Calculated values of the elastic constant C12, band gap and shear modulus for 11 crystals that contain caesium are summarized below. The calculations used PBEsol as implemented in Quantum ESPRESSO.

| crystal | structure | C12 (GPa) | band gap (eV) | shear modulus (GPa) |
|---|---|---|---|---|
| Cs3Bi | Fm-3m | 9.29 | 0.391 | 5.0 |
| Cs2TaNbO6 | Fm-3m | 96.91 | 1.549 | 122.9 |
| CsNbO3 | P4mm | 96.25 | 1.629 | 30.9 |
| Cs2HgSe | Heusler | 13.57 | 1.668 | 8.3 |
| Cs2InAgF6 | Fm-3m | 37.15 | 1.913 | 13.7 |
| CsInS2 | R-3m | 35.29 | 1.934 | 22.1 |
| CsH | rock salt | 1.96 | 2.051 | 7.5 |
| CsRbI2 | P-3m1 | 8.54 | 3.792 | 4.4 |
| Cs2RbInF6 | Fm-3m | 14.11 | 5.429 | 10.9 |
| CsCaF3 | cubic perovskite | 26.37 | 7.102 | 29.2 |
| Cs2SiF6 | Fm-3m | 13.89 | 7.223 | 7.0 |

The highest shear modulus in the table belongs to Cs2TaNbO6 (122.9 GPa), and the lowest to CsRbI2 (4.4 GPa). As a rule, though not without exceptions, the crystals with the higher shear moduli also show the higher elastic constants C12. An example that departs from the trend is CsH. Its shear modulus of 7.5 GPa lies above the 5.0 GPa of Cs3Bi, yet its elastic constant C12 is lower: 1.96 GPa against 9.29 GPa. One more departure from the trend concerns CsCaF3 and Cs2InAgF6, where the crystal with the higher shear modulus, CsCaF3 at 29.2 GPa against 13.7 GPa, does not have the expected elastic constant C12: its value of 26.37 GPa is lower than the 37.15 GPa found for Cs2InAgF6. Measured band gaps are usually larger than those calculated with PBEsol. The calculations say nothing about whether all of these crystals can be made, and several of them exist so far only on paper.